Point defects in crystals that contain arsenic: change in volume per atom and distance to the site's neighbours

For 12 point defects in crystals that contain arsenic, change in volume per atom and distance to the site's neighbours were computed at the LDA level with VASP, as listed below.

| crystal | crystal structure | defect | change in volume (%) | mean distance to neighbours (Å) |
|---|---|---|---|---|
| Ga6AsP2N3 | P31m | 16.7% Zn | -1.8 | 2.13 |
| SrCu2As2 | P-3m1 | 25% S | -2.7 | 2.38 |
| Al3Ga3As5P | P3m1 | Ge-doped, cell of 48 atoms | 0.1 | 2.41 |
| Al2Ga2InAs5 | R3m | 25% Si | 0.1 | 2.41 |
| InAs | zinc blende | Ga-doped, cell of 32 atoms | -1.4 | 2.46 |
| Al4AsP3 | Amm2 | Cd-doped, −1.2% biaxial strain in the (001) plane, cell of 32 atoms | 1.1 | 2.51 |
| Al2SbAs | R3m | Si-doped, cell of 28 atoms | 0.0 | 2.53 |
| Ga6As5P | P3m1 | Hg-doped, cell of 36 atoms | 1.1 | 2.53 |
| AlGa5AsP5 | Pm | 20% Pb | 6.9 | 2.66 |
| In2SbAs | P-4m2 | 12.5% Sn | 1.6 | 2.67 |
| GaInSbAs | R3m | Se-doped, cell of 28 atoms | 1.4 | 2.69 |
| Zr4As5P3 | Pm | 20% Sb | 3.7 | 2.80 |

Zr4As5P3 with 20% Sb has the largest distance to the site's neighbours in the table, 2.80 Å, and Ga6AsP2N3 with 16.7% Zn the smallest, 2.13 Å. Crystals with a larger distance to the site's neighbours mostly have a larger change in volume per atom as well. The trend breaks for Se-doped GaInSbAs and AlGa5AsP5 with 20% Pb. Although the distance to the site's neighbours of Se-doped GaInSbAs is larger, at 2.69 Å against 2.66 Å, its change in volume per atom of 1.4 % is smaller than the 6.9 % of AlGa5AsP5 with 20% Pb.